# Minimum direct gaps computed for crystals of four elements

The table lists the minimum direct gaps of 10 crystals of four elements, as calculated with AM05 in Quantum ESPRESSO 7.5. The calculations were based on structures previously relaxed with PBE. The mean atomic mass column follows directly from the formula, not from the calculations.

| crystal | mean atomic mass (u) | minimum direct gap (eV) |
|---|---|---|
| Li2NbSbO6 (Amm2) | 32.45 | 1.52 |
| GaBPN (R3m) | 31.38 | 0.59 |
| KLiTa2O6 (R3) | 50.39 | 2.68 |
| KLiSO4 (P6_3) | 20.30 | 5.52 |
| Lu2ScAlO6 (R3) | 51.79 | 4.78 |
| Ba2HfTiO6 (P4/mmm) | 59.70 | 1.98 |
| Na2GaCoO4 (P-3m1) | 29.83 | 0.87 |
| ScAlGa2O6 (R3) | 30.74 | 3.85 |
| ZnHgPt2F12 (P-1) | 55.26 | 1.64 |
| Y2ScAlO6 (R3) | 34.57 | 4.63 |

Sorting by the mean atomic mass does not bring the minimum direct gap into any recognisable order. The 3 crystals that contain aluminium have a mean minimum direct gap of 4.42 eV, the others one of 2.11 eV.